Minimum optical phonon frequency, transverse speed of sound and Poisson's ratio across crystals that contain phosphorus

The table covers 11 crystals that contain phosphorus. Each row gives the minimum optical phonon frequency, transverse speed of sound and Poisson's ratio as calculated with PET-OMAD-S in UPET.

\begin{tabular}{lrrr}
\hline
crystal & min. optical phonon at Γ (cm⁻¹) & transverse speed of sound (km/s) & Poisson's ratio \\
\hline
AlSb3As3P (Pm) & 47.9 & 2.073 & 0.28 \\
Al2In3Sb3P2 (Imm2) & 32.2 & 2.167 & 0.32 \\
Ga4SbP2N (P-4m2) & 55.6 & 2.754 & 0.30 \\
Ga2InP3 (P3m1) & 50.5 & 2.885 & 0.28 \\
TaReMoP3 (P-6) & 136.4 & 3.153 & 0.29 \\
CaRh2P2 (I4/mmm) & 110.3 & 3.372 & 0.27 \\
Ta2NbMoP4 (Pmm2) & 110.8 & 3.464 & 0.26 \\
OsP4 (P2\_1/c) & 142.0 & 3.849 & 0.24 \\
Al5AsP4 (I-4) & 128.4 & 3.944 & 0.28 \\
CaMg2PN (P4/mmm) & -140.3 & 4.914 & 0.18 \\
Si2BP (I-42d) & 196.4 & 5.574 & 0.21 \\
\hline
\end{tabular}

CaMg2PN sits at the low end with a Poisson's ratio of 0.18, and Al2In3Sb3P2 at the high end with 0.32. There is a tendency for the transverse speed of sound to be lower where the Poisson's ratio is higher. Compare Ga4SbP2N with AlSb3As3P: at 0.30 against 0.28, the Poisson's ratio of Ga4SbP2N is higher, while its transverse speed of sound of 2.754 km/s is higher than the 2.073 km/s of AlSb3As3P. The trend also fails for Al5AsP4 and CaRh2P2. For Al5AsP4 the Poisson's ratio is 0.28, against 0.27 for CaRh2P2, so its Poisson's ratio is higher. Its transverse speed of sound, however, is higher: 3.944 km/s compared with 3.372 km/s. Of these crystals, 3 contain antimony. Their mean Poisson's ratio is 0.30, while the others have a mean of 0.25. Read the negative values in the phonon table as imaginary frequencies. An imaginary frequency tells you the structure is not stable in this form. Keep in mind that these calculations say nothing about whether each crystal can be made. Some of them exist only on paper.